**Computed values of longitudinal speed of sound, effective hole mass and Debye temperature for crystals that contain sulfur**

The following values of longitudinal speed of sound, effective hole mass and Debye temperature were obtained from PBE calculations in VASP for 8 crystals that contain sulfur.

| crystal | structure | longitudinal speed of sound (km/s) | hole mass (mₑ) | elastic Debye temperature (K) |
|---|---|---|---|---|
| Mg2Zn2TeS3 | Amm2 | 4.856 | 0.4 | 290.1 |
| Mg3TeSeS | P3m1 | 4.540 | 0.5 | 247.9 |
| CdPb2S3 | P-3m1 | 3.571 | 0.5 | 205.3 |
| LiBS2 | I-42d | 7.330 | 0.5 | 557.7 |
| Ag4SO | P-43m | 3.095 | 0.5 | 54.8 |
| Li2AlBS4 | I-4 | 6.650 | 0.6 | 467.8 |
| ZrSO | P2_13 | 6.418 | 0.7 | 435.1 |
| Na6SbPS8 | P-4 | 3.839 | 1.2 | 242.2 |

Among these crystals, the longitudinal speed of sound of LiBS2 is the highest, at 7.330 km/s. That of Ag4SO is the lowest, at 3.095 km/s. The order of the crystals by longitudinal speed of sound coincides with their order by Debye temperature in every case.